Computed mean nearest-neighbour distance, energy above the bulk and net spin moment per atom of single layers that contain selenium

For 8 single layers that contain selenium, we calculated the mean nearest-neighbour distance, energy above the bulk and net spin moment per atom with rev-vdW-DF2, using VASP. The results are collected in the table.

\begin{tabular}{lrrr}
\hline
crystal & mean nearest-neighbour distance (Å) & energy above the bulk (J/m²) & net moment per atom (μB) \\
\hline
CoBi2Se4 & 2.7007 & 0.335 & 0.1 \\
HfVSe4 & 2.5588 & 0.371 & 0.2 \\
CrAgP2Se6 & 2.3271 & 0.282 & 0.3 \\
VTeSe & 2.5638 & 0.394 & 0.3 \\
Mn2TeSe & 2.4217 & 0.415 & 0.7 \\
CrTeSe & 2.5410 & 0.439 & 0.8 \\
MnNiSe2 & 2.3574 & 0.377 & 0.8 \\
Fe2TeSe & 2.4323 & 0.441 & 0.9 \\
\hline
\end{tabular}

Crystals with a higher energy above the bulk tend to have a larger net spin moment per atom as well. Not every pair fits. Take HfVSe4 (energy above the bulk 0.371 J/m², net spin moment per atom 0.2 μB) and CrAgP2Se6 (energy above the bulk 0.282 J/m², net spin moment per atom 0.3 μB): HfVSe4 has the higher energy above the bulk, yet its net spin moment per atom is smaller. Of all crystals in the table, Fe2TeSe has the largest net spin moment per atom (0.9 μB), and CoBi2Se4 has the smallest net spin moment per atom (0.1 μB).